Computed density and band gap for crystals of space group I-4m2 that contain arsenic

The table lists the density and band gap of 9 crystals of space group I-4m2 that contain arsenic. All values were calculated with PBE in the unnamed plane-wave code.

| crystal | density (g/cm³) | band gap (eV) |
|---|---|---|
| AlGa2As3 | 4.580 | 0.6 |
| Al2Ga3As5 | 4.483 | 0.7 |
| InAs | 5.326 | 0.0 |
| GaB2As3 | 5.206 | 0.5 |
| Al2GaAs3 | 4.091 | 1.1 |
| Ga5As2P3 | 4.473 | 0.9 |
| Ga3SbAs2 | 5.170 | 0.0 |
| Ga3In2As5 | 5.198 | 0.0 |
| Al2BAs3 | 3.980 | 0.8 |

As a rule, a larger band gap comes with a lower density here, with some exceptions. The tendency does not hold for GaB2As3 and Ga3SbAs2. With 0.5 eV, GaB2As3 has a larger band gap than Ga3SbAs2 (0.0 eV), while its density, 5.206 g/cm³, is higher than that of Ga3SbAs2 (5.170 g/cm³).

With PBE, band gaps usually come out smaller than in measurements.